# Calculated mean nearest-neighbour distance and density for crystals that contain gallium

I ran CHGNet 0.3.0 calculations in the chgnet package for 16 crystals that contain gallium and collected their mean nearest-neighbour distance and density in the table below. Mean atomic masses are taken from the formulas, not from the calculations.

| crystal | mean atomic mass (u) | mean nearest-neighbour distance (Å) | density (g/cm³) |
|---|---|---|---|
| GaAl3N4 (P-43m) | 25.8 | 1.91 | 3.9 |
| Ca2VGaO6 (P2_1/c) | 29.7 | 1.99 | 4.4 |
| Sc2GaInN4 (R3m) | 41.3 | 2.06 | 4.8 |
| AlGaInN3 (Cmc2_1) | 42.3 | 1.95 | 5.6 |
| Al2Ga2AsP3 (Amm2) | 45.2 | 2.39 | 3.5 |
| GaI3O9 (P6_3) | 45.7 | 1.85 | 5.1 |
| CaGa2P2 (P6_3/mmc) | 48.3 | 2.53 | 3.8 |
| Ga2InN3 (P-3m1) | 49.4 | 2.19 | 7.6 |
| GaInN2 (Pmn2_1) | 53.1 | 2.01 | 6.4 |
| Ga2InBiO6 (R3) | 55.9 | 2.04 | 7.5 |
| Al2GaAs3 (P3m1) | 58.1 | 2.48 | 4.1 |
| ScGaBi2O6 (R3) | 62.9 | 2.08 | 7.9 |
| GaCo (CsCl type) | 64.3 | 2.50 | 8.9 |
| Ga4As3N (R3m) | 64.7 | 2.30 | 5.3 |
| NbGa2 (P6_222) | 77.5 | 2.77 | 7.8 |
| Ga2SbAs (R3m) | 84.0 | 2.55 | 5.2 |

Of all entries, NbGa2 shows the largest mean nearest-neighbour distance (2.77 Å), while GaI3O9 shows the smallest mean nearest-neighbour distance (1.85 Å). Sorting the table by mean atomic mass puts most crystals in a similar order by mean nearest-neighbour distance, so a higher mean atomic mass usually means a larger mean nearest-neighbour distance. Not every crystal fits. Compared with Al2Ga2AsP3, Ga2InBiO6 has a higher mean atomic mass (55.9 u versus 45.2 u) but a smaller mean nearest-neighbour distance (2.04 Å versus 2.39 Å). ScGaBi2O6 and CaGa2P2 do not follow the tendency either. With 62.9 u against 48.3 u, ScGaBi2O6 has the higher mean atomic mass, but its mean nearest-neighbour distance is smaller, at 2.08 Å compared with 2.53 Å for CaGa2P2. The mean atomic mass of Al2Ga2AsP3, 45.2 u, is close to that of GaI3O9, 45.7 u. Their mean nearest-neighbour distances are not close: 2.39 Å for Al2Ga2AsP3 and 1.85 Å for GaI3O9. Some of these crystals exist only on paper, and calculations like these do not show which of them can be made.